### Calculated electronic permittivity, mean nearest-neighbour distance and density for crystals of three elements

We used VASP with PBEsol to calculate the electronic permittivity, mean nearest-neighbour distance and density of 7 crystals of three elements, and the table summarizes what came out.

| crystal | structure | electronic relative permittivity | mean nearest-neighbour distance (Å) | density (g/cm³) |
|---|---|---|---|---|
| AcClO | P4/nmm | 4.16 | 2.6956 | 7.420 |
| SrHfO3 | Amm2 | 4.42 | 2.1775 | 7.584 |
| Mg2SiO4 | spinel | 3.06 | 1.7847 | 3.547 |
| ScAlO3 | cubic perovskite | 6.57 | 1.9553 | 4.228 |
| SrCaF4 | R-3m | 2.30 | 2.3777 | 3.849 |
| ScAlN2 | R-3m | 8.11 | 2.1111 | 4.253 |
| CsLi3F4 | Pm-3m | 2.20 | 2.5496 | 2.877 |

The density tends to follow the electronic permittivity, being higher for most crystals whose electronic permittivity is higher. ScAlO3 and AcClO go against this tendency: with an electronic permittivity of 6.57, ScAlO3 exceeds AcClO (4.16) in this respect, yet its density, 4.228 g/cm³, is lower than that of AcClO, 7.420 g/cm³. A further case is ScAlN2 compared with SrHfO3: the electronic permittivity of ScAlN2 is higher (8.11 against 4.42), and still its density of 4.253 g/cm³ is lower than the 7.584 g/cm³ found for SrHfO3. The highest density in the table belongs to SrHfO3, at 7.584 g/cm³, while CsLi3F4 has the lowest, at 2.877 g/cm³.